Calculations with HSE06 in the unnamed plane-wave code have now been completed for 15 films that contain mercury, and the table presents the resulting electron affinity, mean nearest-neighbour distance, minimum direct gap and ionisation energy.

```
crystal	crystal structure	film	electron affinity (eV)	mean nearest-neighbour distance (Å)	minimum direct gap (eV)	ionisation energy (eV)
Mg2Zn2HgSe5(100)	I-4m2	4.1 Å	3.43	2.44	2.69	6.11
MgHgTe2(110)	I-42d	9.1 Å	3.66	2.76	2.20	5.86
Mg2CdHgTe4(11-20)	P3m1	11.4 Å	3.67	2.77	2.13	5.80
HgZnTe2(110)	I-42d	8.9 Å	3.69	2.66	1.85	5.54
MgHgS2(010)	Cm	6.2 Å	3.70	2.42	2.83	6.47
Cd3Hg2SeS4(100)	I-4m2	4.2 Å	3.73	2.47	2.29	6.02
CdHgS2(100)	Pna2_1	3.6 Å	3.78	2.46	2.29	6.07
ZnHgSe2(100)	Pna2_1	3.6 Å	3.78	2.45	2.26	6.04
MgZn2Hg2Te5(100)	I-4m2	8.9 Å	3.80	2.69	1.73	5.53
Zn3Hg2Se5(100)	Imm2	6.2 Å	3.92	2.47	2.17	6.09
InHgPSe(11-20)	R3m	8.4 Å	4.16	2.52	1.69	5.85
ZnCd2Hg2S5(010)	Cm	8.1 Å	4.18	2.41	2.23	6.41
Cd4HgTe4Se(010)	Imm2	11.4 Å	4.19	2.74	1.52	5.71
CdHg2Se2S(100)	Cmc2_1	12.8 Å	4.63	2.58	1.53	6.16
AlAgHg2S4(100)	I-42m	11.5 Å	4.78	2.33	2.30	7.03
```

The largest minimum direct gap in the table belongs to MgHgS2(010) (2.83 eV), the smallest to Cd4HgTe4Se(010) (1.52 eV). Crystals with a larger minimum direct gap tend to have a smaller mean nearest-neighbour distance, although the relation is not strict.

The comparison of MgHgTe2(110) with InHgPSe(11-20) runs against this tendency. Although the minimum direct gap of MgHgTe2(110) is larger, at 2.20 eV compared with 1.69 eV, its mean nearest-neighbour distance of 2.76 Å is larger than the 2.52 Å of InHgPSe(11-20). The tendency is not followed by Mg2CdHgTe4(11-20) and CdHg2Se2S(100) either. For Mg2CdHgTe4(11-20) the minimum direct gap is 2.13 eV and for CdHg2Se2S(100) it is 1.53 eV, so that Mg2CdHgTe4(11-20) has the larger minimum direct gap. Its mean nearest-neighbour distance, however, is larger: 2.77 Å for Mg2CdHgTe4(11-20) against 2.58 Å for CdHg2Se2S(100). Taking separately the 5 crystals that contain tellurium, one obtains a mean minimum direct gap of 1.89 eV. The other crystals give a mean of 2.23 eV.